For this table we calculated the formation energy and volume per atom of 9 crystals of three elements, using MACE-MPA-0+D3(BJ) as implemented in MACE.

| crystal | structure | formation energy (eV/atom) | volume per atom (Å³) |
|---|---|---|---|
| MgCd3O4 | P-43m | -1.56 | 15.287 |
| Ga2AsP | Cm | -0.37 | 21.631 |
| Mg2AsCl | P3m1 | -1.09 | 22.743 |
| LaLuO3 | I4/mcm | -3.71 | 14.299 |
| NaSbO3 | Cmcm | -1.82 | 11.543 |
| CdSiO3 | R32 | -2.03 | 10.286 |
| Sn3Se4S2 | P-3m1 | -0.45 | 24.711 |
| Lu3TaO7 | Cmmm | -3.63 | 12.804 |
| HfTiO4 | C2 | -3.48 | 12.876 |

There is a general trend in the table for the formation energy to be higher where the volume per atom is larger. An example that goes the other way: the volume per atom of LaLuO3 (14.299 Å³) is larger than that of NaSbO3 (11.543 Å³), and still LaLuO3 has a lower formation energy, -3.71 eV/atom compared with -1.82 eV/atom.